Effective hole mass, mean nearest-neighbour distance and formation energy of crystals that contain tellurium

The effective hole mass, mean nearest-neighbour distance and formation energy given here for 6 crystals that contain tellurium are results of PBE+D3(BJ) calculations carried out with VASP 6.6.1.

| crystal | structure | hole mass (mₑ) | mean nearest-neighbour distance (Å) | formation energy (eV/atom) |
|---|---|---|---|---|
| TeSe11 | C2 | 0.192 | 2.46 | 0.00 |
| In3TeSeS | Cm | 0.215 | 2.64 | −0.43 |
| Ga5InTe6 | Cm | 0.260 | 2.59 | −0.29 |
| Sc4Te3Se3 | P2/m | 0.266 | 2.71 | −1.41 |
| Sb8Te3Se2S7 | Pm | 0.797 | 2.62 | −0.27 |
| W2TeSe3 | C2/m | 0.963 | 2.57 | −0.42 |

A tendency is seen for the mean nearest-neighbour distance to be smaller in crystals whose formation energy is higher. An exception is Sb8Te3Se2S7: its formation energy is higher than that of W2TeSe3 (−0.27 eV/atom against −0.42 eV/atom), yet its mean nearest-neighbour distance is larger (2.62 Å against 2.57 Å). TeSe11 has the highest formation energy of the table, 0.00 eV/atom, and Sc4Te3Se3 the lowest, −1.41 eV/atom.